Fermi velocity and density of states near the Fermi level across a set of crystals of two elements

Calculated with PBEsol in FLEUR, the Fermi velocity and density of states near the Fermi level of 7 crystals of two elements are collected in the table below. Before these calculations, all structures were relaxed with rev-vdW-DF2. From the formula alone follows the mean atomic mass, which is therefore not a calculated quantity.

| crystal | structure | mean Fermi velocity (×10⁵ m/s) | mean atomic mass (u) | DOS within 0.2 eV of the Fermi level (states/eV per atom) |
|---|---|---|---|---|
| NiO | P4/nmm | 2.0 | 37.35 | 0.834 |
| CrS2 | CdI2 type | 2.7 | 38.71 | 0.658 |
| WC | R3m | 4.5 | 97.93 | 0.421 |
| CrTe2 | P-3m1 | 5.2 | 102.40 | 0.504 |
| TaSe2 | CdI2 type | 5.4 | 112.96 | 0.507 |
| PdPb2 | I4/mmm | 7.5 | 173.61 | 0.597 |
| PdBi2 | I4/mmm | 8.7 | 174.79 | 0.411 |

Sorted by mean atomic mass, the crystals stand in exactly the same order as when sorted by Fermi velocity. The Fermi velocity ranges from 2.0 ×10⁵ m/s for NiO to 8.7 ×10⁵ m/s for PdBi2.